Crystals of space group P3m1 and their density and band gap

Calculations with VASP at the LAK level furnish the density and band gap of the 12 crystals of space group P3m1 collected in the following table.

| crystal | density (g/cm³) | band gap (eV) |
|---|---|---|
| Ga2CO | 5.4 | 0.0 |
| ZnHg3Se2S2 | 6.7 | 0.0 |
| Al5BSb6 | 4.2 | 0.0 |
| Al2InN3 | 4.7 | 1.8 |
| Zr2HfPb3O9 | 8.3 | 3.7 |
| Al5BP6 | 2.4 | 1.4 |
| CsLiSO | 3.0 | 1.2 |
| AlInAs2 | 4.5 | 1.2 |
| Ga3AlN4 | 5.3 | 3.0 |
| Ge3Sn2C3 | 5.7 | 0.0 |
| Si3Ge2C | 3.7 | 0.0 |
| LaYSc2O6 | 5.1 | 3.9 |

The density is highest for Zr2HfPb3O9, with 8.3 g/cm³, and lowest for Al5BP6, with 2.4 g/cm³. As far as these crystals are concerned, the density and the band gap seem to vary independently.

These results do not show that all of the crystals can be made. Some of them have so far been described only on paper.